The table below gives the formation energy and longitudinal speed of sound for 9 crystals of space group Cmcm that contain aluminium. All numbers come from MACE-MPA-0 calculations run in MACE.

```
crystal   formation energy (eV/atom)  longitudinal speed of sound (km/s)
AlPtRu                         −0.48                                 5.0
AlNiRu                         −0.27                                 5.6
ThAl2Pt                        −0.83                                 4.1
Al2SiO5                        −3.00                                10.3
Al2SnO5                        −2.60                                 7.7
ZrAl2O5                        −3.24                                 7.9
ZrHfAl6                        −0.43                                 6.6
Al3SbAs2                       −0.14                                 4.8
Al3Sb2As                       −0.05                                 4.1
```

Among these crystals, the formation energy is highest for Al3Sb2As, with −0.05 eV/atom. It is lowest for ZrAl2O5, with −3.24 eV/atom. The formation energy and the longitudinal speed of sound seem to move in opposite directions. There may be exceptions to this. One exception can be seen when AlNiRu is compared with ThAl2Pt. AlNiRu has the higher formation energy, −0.27 eV/atom against −0.83 eV/atom. But its longitudinal speed of sound is higher, 5.6 km/s against 4.1 km/s.